# Data on density and volume per atom for crystals with the zinc-blende structure

Listed below are 10 crystals with the zinc-blende structure with their density and volume per atom, as obtained from PET-MAD-S 1.6+D3(BJ) calculations in UPET. Mean atomic masses are taken from the formulas, not from the calculations.

| crystal | density (g/cm³) | mean atomic mass (u) | volume per atom (Å³) |
|---|---|---|---|
| GaN | 6.2 | 41.87 | 11.3 |
| ZnO | 5.8 | 40.69 | 11.7 |
| ZnS | 4.2 | 48.72 | 19.3 |
| BeTe | 5.1 | 68.31 | 22.2 |
| ZnSe | 5.4 | 72.18 | 22.3 |
| InP | 4.8 | 72.90 | 25.4 |
| ZnTe | 5.7 | 96.49 | 28.0 |
| GaSb | 5.6 | 95.74 | 28.4 |
| InSb | 5.7 | 118.29 | 34.4 |
| AgI | 5.6 | 117.39 | 34.7 |

Where the mean atomic mass is higher, the volume per atom is mostly larger as well. The tendency does not hold in every case. Compare GaN and ZnO: the former has the higher mean atomic mass (41.87 u against 40.69 u), but its volume per atom is smaller (11.3 Å³ against 11.7 Å³).